Ionisation energy, band gap and electron affinity in films with (110) faces from calculations

This table lists the ionisation energy, band gap and electron affinity of 18 films with (110) faces. The values were calculated with SCAN in VASP. Before these calculations, all structures were relaxed with r2SCAN.

<table>
<tr><th>crystal</th><th>crystal structure</th><th>film</th><th>ionisation energy (eV)</th><th>band gap (eV)</th><th>electron affinity (eV)</th></tr>
<tr><td>ZnSnAs2(110)</td><td>I-42d</td><td>6.2 Å</td><td>5.096</td><td>0.200</td><td>4.90</td></tr>
<tr><td>HgSe(110)</td><td>zinc blende</td><td>17.4 Å</td><td>5.426</td><td>0.203</td><td>5.22</td></tr>
<tr><td>ScInN2(110)</td><td>P4/mmm</td><td>9.1 Å</td><td>3.915</td><td>0.246</td><td>3.67</td></tr>
<tr><td>ZnO(110)</td><td>rock salt</td><td>15.1 Å</td><td>5.326</td><td>0.502</td><td>4.82</td></tr>
<tr><td>AlP(110)</td><td>zinc blende</td><td>5.8 Å</td><td>5.775</td><td>0.677</td><td>5.10</td></tr>
<tr><td>GaAs(110)</td><td>zinc blende</td><td>10.0 Å</td><td>5.099</td><td>0.972</td><td>4.13</td></tr>
<tr><td>YN(110)</td><td>rock salt</td><td>6.9 Å</td><td>2.962</td><td>1.217</td><td>1.75</td></tr>
<tr><td>BaSe(110)</td><td>rock salt</td><td>6.9 Å</td><td>3.654</td><td>1.423</td><td>2.23</td></tr>
<tr><td>Cd2Sn3O8(110)</td><td>C2/m</td><td>10.9 Å</td><td>7.002</td><td>1.438</td><td>5.56</td></tr>
<tr><td>InAgSe2(110)</td><td>I-42d</td><td>6.4 Å</td><td>5.892</td><td>1.684</td><td>4.21</td></tr>
<tr><td>TlI(110)</td><td>CsCl type</td><td>14.9 Å</td><td>5.783</td><td>2.058</td><td>3.73</td></tr>
<tr><td>CdS(110)</td><td>zinc blende</td><td>6.2 Å</td><td>6.134</td><td>2.107</td><td>4.03</td></tr>
<tr><td>AgGaS2(110)</td><td>I-42d</td><td>6.1 Å</td><td>6.195</td><td>2.328</td><td>3.87</td></tr>
<tr><td>TiO2(110)</td><td>rutile</td><td>13.0 Å</td><td>7.752</td><td>2.405</td><td>5.35</td></tr>
<tr><td>SiC(110)</td><td>zinc blende</td><td>7.7 Å, H-capped</td><td>5.293</td><td>2.427</td><td>2.87</td></tr>
<tr><td>SrS(110)</td><td>rock salt</td><td>8.5 Å</td><td>4.358</td><td>2.715</td><td>1.64</td></tr>
<tr><td>GeO2(110)</td><td>I-42d</td><td>7.2 Å</td><td>8.438</td><td>2.836</td><td>5.60</td></tr>
<tr><td>ScAsO4(110)</td><td>I4_1/amd</td><td>4.8 Å</td><td>8.236</td><td>3.902</td><td>4.33</td></tr>
</table>

Of all crystals in the table, GeO2(110) has the highest ionisation energy, at 8.438 eV. YN(110) has the lowest ionisation energy, at 2.962 eV. The electron affinity and the ionisation energy seem to rise together. There may be exceptions to this.

Comparing ZnSnAs2(110) and TlI(110) shows an exception. The electron affinity is larger for ZnSnAs2(110) (4.90 eV) than for TlI(110) (3.73 eV). The ionisation energy, however, is lower for ZnSnAs2(110) (5.096 eV) than for TlI(110) (5.783 eV). The mean ionisation energy differs between two groups. It is 7.351 eV for the 5 crystals that contain oxygen. It is 5.045 eV for the others.